Calculated with TASK in GPAW 26.7.0, the gap between filled and empty levels and maximum atomic spin moment of 8 point defects in crystals that contain silicon are set out below. All crystal structures were relaxed beforehand with r2SCAN.

| crystal | crystal structure | defect | gap between filled and empty levels (eV) | max. spin moment of an atom (μB) |
|---|---|---|---|---|
| HfSiC2 | R3m | Hf vacancy, cell of 27 atoms | 0.000 | 0.290 |
| Si9Ge | Cm | Si vacancy (site 8 of 9), cell of 29 atoms | 0.000 | 0.199 |
| SiN2 | Pa-3 | Sb-doped, cell of 24 atoms | 0.342 | 0.252 |
| HfTi2Si3C6 | P31m | 16.7% B | 0.016 | 0.234 |
| SiC | P6_3mc | W-doped, cell of 32 atoms | 0.468 | 1.379 |
| SiS2 | I-42d | Mn-doped, cell of 24 atoms | 0.000 | 3.478 |
| NaLiSiH6 | F-43m | H vacancy, cell of 35 atoms | 1.466 | 0.161 |
| SiO2 | P4_2/mnm | P-doped, cell of 24 atoms | 0.346 | 0.425 |

No clear pattern links the gap between filled and empty levels to the maximum atomic spin moment in these data.